The table below lists the formation energy, volume per atom and density of states near the Fermi level of 8 crystals of three elements, calculated with vdW-DF-cx in SIESTA 5.4.2. The column with the mean atomic mass is derived from the formula and not from any calculation.

```
crystal   structure  mean atomic mass (u)  formation energy (eV/atom)  volume per atom (Å³)  DOS within 0.2 eV of the Fermi level (states/eV per atom)
ScVF6         P-31m                  26.2                     −3.3351                  14.6                                                      0.845
Hf3TaN4        R-3m                  96.6                     −1.9331                  11.3                                                      0.340
ZnCu3O4        Pmm2                  40.0                     −0.7523                  10.7                                                      0.599
Zn2NiCu        Pmmm                  63.2                     −0.2061                  12.0                                                      0.384
Al6Cu2Ru     I4/mmm                  43.3                     −0.1634                  16.6                                                      0.434
AlCu6Ge        Pmm2                  60.1                     −0.1001                  12.3                                                      0.278
CoAgSn8        C222                 111.6                     −0.0226                  24.3                                                      0.486
Al4SiPb         R3m                  57.2                      0.2648                  21.2                                                      0.444
```

Of all entries, CoAgSn8 shows the largest volume per atom and ZnCu3O4 the smallest, with values of 24.3 Å³ and 10.7 Å³. In general, a higher formation energy goes with a larger volume per atom, although the trend is not strict. The comparison of ZnCu3O4 with ScVF6 departs from the trend: the formation energy is −0.7523 eV/atom for ZnCu3O4 and −3.3351 eV/atom for ScVF6, but the volume per atom is 10.7 Å³ and 14.6 Å³, so ZnCu3O4 has the smaller value.